### Crystals that contain rhenium: maximum zone-centre phonon frequency without LO shift, volume per atom and minimum optical phonon frequency

Below are the maximum zone-centre phonon frequency without LO shift, volume per atom and minimum optical phonon frequency of 11 crystals that contain rhenium. All values come from PET-OMAD-S calculations run in UPET 0.3.1.

| crystal | max. phonon at Γ, no LO shift (cm⁻¹) | volume per atom (Å³) | min. optical phonon at Γ (cm⁻¹) |
|---|---|---|---|
| LuRe6Sn6 (P6/mmm) | 228.46 | 18.40 | −41.2 |
| ReMo (Cmm2) | 236.58 | 14.98 | −28.3 |
| Re5As4 (I4/m) | 283.49 | 16.59 | 103.7 |
| ZrVRe (Imma) | 324.63 | 16.56 | 133.4 |
| NbReSi4 (C2/m) | 401.63 | 13.55 | 144.5 |
| Ta2ReMoP4 (Pmm2) | 425.03 | 14.63 | 92.4 |
| ZrHfRe2Si2 (Amm2) | 463.50 | 15.61 | 83.6 |
| Re3S3N2 (P-62m) | 513.03 | 12.38 | −143.3 |
| ReC2 (P6_3/mmc) | 690.01 | 9.19 | −186.1 |
| Re3WB8 (Imm2) | 769.18 | 9.07 | 144.3 |
| Re3MoO12 (P4/mmm) | 944.11 | 13.27 | 37.6 |

At 18.40 Å³, the volume per atom of LuRe6Sn6 is the largest in the table. The smallest is that of Re3WB8, at 9.07 Å³. Crystals with a larger volume per atom mostly have a lower maximum zone-centre phonon frequency without LO shift. ZrVRe departs from this pattern relative to ReMo. Its volume per atom is larger, 16.56 Å³ against 14.98 Å³, while its maximum zone-centre phonon frequency without LO shift is higher, 324.63 cm⁻¹ against 236.58 cm⁻¹. ZrHfRe2Si2 and NbReSi4 also break the tendency: ZrHfRe2Si2 has the larger volume per atom (15.61 Å³ against 13.55 Å³), yet its maximum zone-centre phonon frequency without LO shift is higher (463.50 cm⁻¹ against 401.63 cm⁻¹).

Negative entries in the phonon table denote imaginary frequencies, which show that the structure is not stable in this form.